We calculated the substitution energy and density of states near the Fermi level of 15 bismuth-doped crystals that contain selenium with PBE+D3(BJ) in VASP 6.6.1, and the table summarizes the results.

| crystal | crystal structure | defect | substitution energy (eV) | DOS within 0.4 eV of the Fermi level (states/eV per atom) |
|---|---|---|---|---|
| NbWTe2Se2 | P3m1 | Bi-doped, cell of 24 atoms | 3.326 | 0.378 |
| Ta2TeSe3 | P3m1 | Bi-doped, cell of 36 atoms | 1.725 | 0.587 |
| Pt3Te2Se4 | P3m1 | Bi-doped, cell of 36 atoms | 0.121 | 0.327 |
| PtSe2 | CdI2 type | Bi-doped, +1.6% biaxial strain in the (0001) plane, cell of 27 atoms | 0.243 | 0.265 |
| TiMoSeS3 | P3m1 | Bi-doped, cell of 24 atoms | 4.740 | 0.308 |
| HfPt2Te5Se | P3m1 | Bi-doped, cell of 36 atoms | 0.118 | 0.326 |
| NbMoTe2Se2 | P-6m2 | Bi-doped, cell of 24 atoms | 0.512 | 0.416 |
| TaNbW2Se8 | Pmm2 | Bi-doped, cell of 24 atoms | 1.668 | 0.317 |
| TiSnSe2S2 | P3m1 | Bi-doped, cell of 24 atoms | 1.362 | 0.260 |
| Pt4TeSe6S | P3m1 | Bi-doped, cell of 48 atoms | 0.346 | 0.295 |
| W2Te3Se | Pm | Bi-doped, cell of 24 atoms | 0.938 | 0.331 |
| Pt5Se8S2 | P-3m1 | Bi-doped, cell of 60 atoms | 0.528 | 0.257 |
| HfTeSe | P3m1 | Bi-doped, cell of 27 atoms | 2.477 | 0.298 |
| TiSnSe4 | P2/m | Bi-doped, cell of 24 atoms | 0.352 | 0.343 |
| Hf3Ta2Se4S6 | P3m1 | Bi-doped, cell of 45 atoms | 2.464 | 0.370 |

The density of states near the Fermi level ranges from 0.257 states/eV per atom for Bi-doped Pt5Se8S2 to 0.587 states/eV per atom for Bi-doped Ta2TeSe3. Knowing the density of states near the Fermi level of a crystal in this table tells you little about its substitution energy. Averaged over the 3 crystals that contain tantalum, the density of states near the Fermi level is 0.425 states/eV per atom. For the remaining crystals the mean is 0.317 states/eV per atom. Compare Bi-doped Pt4TeSe6S and Bi-doped HfTeSe. Their densities of states near the Fermi level are almost equal, 0.295 states/eV per atom and 0.298 states/eV per atom, while the substitution energy is 0.346 eV for Bi-doped Pt4TeSe6S and 2.477 eV for Bi-doped HfTeSe.